### The mean nearest-neighbour distance and surface energy of films that contain ruthenium

We calculated the mean nearest-neighbour distance and surface energy for 13 films that contain ruthenium with PET-MAD-S 1.6 in UPET, and the results are listed below.

| crystal | crystal structure | film | mean nearest-neighbour distance (Å) | surface energy (J/m²) |
|---|---|---|---|---|
| Cu2Ru(001) | I4/mmm | 17.5 Å | 2.5610 | 1.9 |
| RuSe2(001) | Pa-3 | 11.9 Å | 2.4220 | 1.1 |
| IrRu(11-20) | WC type | 5.4 Å | 2.5602 | 3.4 |
| NiRuSi4(101) | P4/mmm | 9.6 Å | 2.3321 | 1.2 |
| Al2Ru(110) | I4/mmm | 4.5 Å | 2.5623 | 1.9 |
| RuWO4(100) | Cmmm | 13.5 Å | 1.9078 | 1.5 |
| LaRu2P2(101) | I4/mmm | 7.6 Å | 2.4584 | 1.6 |
| RuB2(100) | Pmmn | 7.1 Å | 1.8727 | 2.9 |
| Ru2B3(10-10) | P6_3/mmc | 10.0 Å | 2.0109 | 2.9 |
| Al3CuRu2(110) | P4/mmm | 8.6 Å | 2.5219 | 2.1 |
| BaRu2As2(101) | I4/mmm | 11.9 Å | 2.6083 | 1.4 |
| Ru2SnSeS2(010) | Pc | 6.0 Å | 2.3283 | 1.0 |
| AlRu(110) | CsCl type | 8.5 Å | 2.5572 | 2.4 |

The largest mean nearest-neighbour distance belongs to BaRu2As2(101) (2.6083 Å), and the smallest to RuB2(100) (1.8727 Å). The surface energy does not follow the mean nearest-neighbour distance in any clear way for these crystals. The mean nearest-neighbour distance is almost equal for IrRu(11-20) (2.5602 Å) and Al2Ru(110) (2.5623 Å). Their surface energy, however, differs clearly, with 3.4 J/m² for IrRu(11-20) and 1.9 J/m² for Al2Ru(110).